Here are 11 point defects in crystals that contain aluminium with their defect formation energy and density of states near the Fermi level. These values come from PBE calculations run in GPAW.

```
crystal,crystal structure,defect,defect formation energy (eV),DOS within 0.4 eV of the Fermi level (states/eV per atom)
AlInB2P4,R3m,"P vacancy (next to 1 Al and 3 B), cell of 31 atoms",2.90,0.1
Al5GaAs6,C2/m,"As interstitial, cell of 37 atoms",1.56,0.2
Al2CuRu,P4/mmm,"C interstitial, cell of 33 atoms",2.64,0.3
AlCu3,P4/mmm,"Cu-on-Al antisite, cell of 32 atoms",0.94,0.3
Al3CuAg2,P3m1,"Cu-on-Al antisite (next to 3 Ag and 9 Al), cell of 24 atoms",0.08,0.3
Al3NiAg2,P4/mmm,"Al-on-Ni antisite, cell of 24 atoms",2.73,0.4
Al5Cu2AgIr2,Cm,"Al vacancy (next to 2 Ag, 2 Al, 3 Cu and 3 Ir), cell of 29 atoms",2.06,0.4
Ti2AlC,P6_3/mmc,"C vacancy, cell of 31 atoms",2.93,0.5
Al3FeCo4,Im-3m,"Co-on-Al antisite, cell of 32 atoms",1.64,0.6
MnAlFe2,Heusler,"Mn-on-Al antisite, cell of 32 atoms",1.49,1.0
AlRhRu,I4mm,"Ru vacancy, cell of 26 atoms",0.61,1.1
```

Sorting by density of states near the Fermi level doesn't put the defect formation energy values in any recognisable order for this table. The highest density of states near the Fermi level in the table belongs to the Ru vacancy in AlRhRu (1.1 states/eV per atom). The lowest belongs to the P vacancy in AlInB2P4 (0.1 states/eV per atom).